For this table we calculated the volume per atom and density of 17 crystals of four elements, using PET-OMat-S as implemented in UPET. Mean atomic masses are taken from the formulas and are not part of the calculated output. The calculations do not tell us which of these crystals can be made, and a few of them have only been studied on paper.

| crystal | structure | mean atomic mass (u) | volume per atom (Å³) | density (g/cm³) |
|---|---|---|---|---|
| SrCaMg2H8 | P-3m1 | 15.36 | 16.69 | 1.528 |
| LiMnRhO4 | Imma | 32.68 | 10.68 | 5.083 |
| WMo2TeO12 | P4 | 43.46 | 13.70 | 5.268 |
| Hf2TiVO8 | C222 | 48.65 | 12.90 | 6.263 |
| Al3NiCuRh | P4mm | 51.02 | 12.96 | 6.538 |
| AlInAsN | Pmm2 | 57.68 | 18.78 | 5.100 |
| SnGeSiC | Pmn2_1 | 57.86 | 17.56 | 5.470 |
| SnGeSiC | Pm | 57.86 | 18.88 | 5.089 |
| ZrIn3CN3 | Pm-3m | 61.21 | 13.21 | 7.693 |
| Ga2BSbAs2 | Cm | 70.31 | 21.85 | 5.343 |
| Ti2TaPtSi4 | Pmmm | 73.01 | 15.02 | 8.070 |
| GaSb2AsP2 | P3m1 | 75.02 | 30.00 | 4.152 |
| GeSn4Te2S3 | R3m | 89.88 | 27.21 | 5.486 |
| Sn5Te2SeS2 | I4mm | 99.18 | 29.49 | 5.585 |
| GeSn4Te4Se | R3m | 113.68 | 31.30 | 6.032 |
| Pt3IrSi3Ge | Pm | 116.79 | 15.43 | 12.569 |
| ZnHgBiCl | P3m1 | 127.60 | 34.08 | 6.217 |

Looking at mean atomic mass and volume per atom side by side, most crystals with a higher mean atomic mass also show a larger volume per atom. The trend does not hold for Pt3IrSi3Ge and Ga2BSbAs2. Pt3IrSi3Ge has a higher mean atomic mass than Ga2BSbAs2 (116.79 u and 70.31 u). Its volume per atom of 15.43 Å³ is still smaller than the 21.85 Å³ of Ga2BSbAs2. Al3NiCuRh and SrCaMg2H8 also go against the tendency: Al3NiCuRh has the higher mean atomic mass of the two (51.02 u against 15.36 u), yet its volume per atom is smaller (12.96 Å³ against 16.69 Å³). The mean volume per atom is 12.43 Å³ for the 3 crystals that contain oxygen and 21.60 Å³ for all the others.